Crystals of space group P31m that contain arsenic: calculated elastic constant C11, Young's modulus, lattice parameter c and elastic constant C12

In what follows, 7 crystals of space group P31m that contain arsenic are compared by their elastic constant C11, Young's modulus, lattice parameter c and elastic constant C12, all calculated with PET-OMat-S in UPET 0.3.1.

| crystal | C11 (GPa) | Young's modulus (GPa) | c (Å) | C12 (GPa) |
|---|---|---|---|---|
| Al6AsN5 | 278.5 | 228.95 | 5.227 | 110.2 |
| Ga6AsN5 | 256.0 | 209.95 | 5.459 | 85.7 |
| Al6AsP2N3 | 173.2 | 146.09 | 5.857 | 55.7 |
| Al3Ga3As2PN3 | 138.7 | 117.37 | 5.966 | 54.2 |
| In6AsN5 | 166.7 | 117.74 | 6.004 | 73.5 |
| AlGa2In3As6 | 92.3 | 74.35 | 6.939 | 36.3 |
| Cd2BiAsSe6 | 47.9 | 17.31 | 6.998 | 28.6 |

At the top of the range in elastic constant C11 stands Al6AsN5 with 278.5 GPa, while Cd2BiAsSe6, with 47.9 GPa, sits at the bottom. In this table the Young's modulus and the elastic constant C11 place the crystals in an identical order. In the series Al6AsN5 278.5 GPa, Ga6AsN5 256.0 GPa, In6AsN5 166.7 GPa, the elastic constant C11 decreases steadily from one member to the next.